Listed here are the degrees of spin polarisation near the Fermi level of 10 crystals that contain iron, as obtained from PBE calculations run in CP2K. The calculations used structures that had first been relaxed with PBEsol. The mean atomic mass is given by the formula of each crystal and was not computed.

| crystal | structure | degree of spin polarisation (%) | mean atomic mass (u) |
|---|---|---|---|
| Fe2NF | R-3m | 42 | 36 |
| FeB | Cmcm | 43 | 33 |
| Fe3PdB2 | Fmm2 | 20 | 49 |
| AlFe2BiO6 | C2/m | 14 | 44 |
| VFeRu2 | Heusler | 8 | 77 |
| Cr3FeSi4 | R3 | 3 | 41 |
| Fe7Co | Cmmm | 25 | 56 |
| TiFe2BiO6 | R3 | 21 | 46 |
| Fe5Ni | C2/m | 45 | 56 |
| Fe4Co3Rh | P4/mmm | 60 | 63 |

The degree of spin polarisation near the Fermi level ranges from 3 % for Cr3FeSi4 to 60 % for Fe4Co3Rh. The degree of spin polarisation near the Fermi level does not follow the mean atomic mass in any clear way here.